Calculated effective electron mass, effective hole mass and mean nearest-neighbour distance for crystals that contain gallium

The table gives calculated effective electron mass, effective hole mass and mean nearest-neighbour distance for 7 crystals that contain gallium. The calculations were done in the unnamed code at the HSE06 level.

| crystal | structure | electron mass (mₑ) | hole mass (mₑ) | mean nearest-neighbour distance (Å) |
|---|---|---|---|---|
| GdGaO3 | R3c | 0.4 | 1.789 | 2.01 |
| YGaO3 | R-3c | 0.5 | 1.311 | 2.01 |
| Na2GaInS4 | I-4 | 0.3 | 0.710 | 2.43 |
| GaCu2BSe4 | I-4 | 0.2 | 0.450 | 2.21 |
| LiGa3As2Se2 | P-4m2 | 0.1 | 0.295 | 2.46 |
| AlGa3As2P2 | P-1 | 0.2 | 0.237 | 2.36 |
| Al2GaSbAs2 | P3m1 | 0.1 | 0.207 | 2.49 |

When we compare the mean nearest-neighbour distance with the effective electron mass, we see that a larger mean nearest-neighbour distance usually comes with a smaller effective electron mass. This does not hold for Na2GaInS4 and GaCu2BSe4, though: the mean nearest-neighbour distance of Na2GaInS4 is larger (2.43 Å compared with 2.21 Å), yet its effective electron mass is larger than that of GaCu2BSe4 (0.3 mₑ compared with 0.2 mₑ).